**Crystals of space group P3m1 and their calculated mean nearest-neighbour distance, density and formation energy**

Using VASP with rev-vdW-DF2, the mean nearest-neighbour distance, density and formation energy were calculated for 7 crystals of space group P3m1, and the results are collected below. The mean atomic mass requires no calculation beyond the formula and is given for reference.

| crystal | mean nearest-neighbour distance (Å) | density (g/cm³) | mean atomic mass (u) | formation energy (eV/atom) |
|---|---|---|---|---|
| ScGaB2N4 | 1.75 | 4.34 | 24 | -0.334 |
| Mo2Sn2Se7S | 2.62 | 6.16 | 85 | -0.313 |
| TiWTe2S2 | 2.54 | 6.92 | 92 | -0.708 |
| Hf4Te2SeS5 | 2.62 | 6.95 | 101 | -1.258 |
| Ta3WSe7S | 2.57 | 8.46 | 109 | -0.783 |
| Ga2Tl2TeSe3 | 2.65 | 6.46 | 114 | -0.255 |
| Ta2W2TeSe7 | 2.59 | 8.92 | 117 | -0.605 |

Crystals with a higher density tend to have a higher mean atomic mass as well. The tendency does not hold for Hf4Te2SeS5 and Ga2Tl2TeSe3. Although Hf4Te2SeS5 has a higher density (6.95 g/cm³, against 6.46 g/cm³ for Ga2Tl2TeSe3), its mean atomic mass of 101 u is lower than the 114 u of Ga2Tl2TeSe3.

Density is the mean atomic mass divided by the volume per atom. For Ga2Tl2TeSe3, the heavier atoms are outweighed by a larger volume per atom, 29.32 Å³ compared with 24.06 Å³ for Hf4Te2SeS5, and Ga2Tl2TeSe3 is therefore the less dense crystal. A mean density of 8.10 g/cm³ is found for the 3 entries that contain tungsten, as against 5.98 g/cm³ for the others.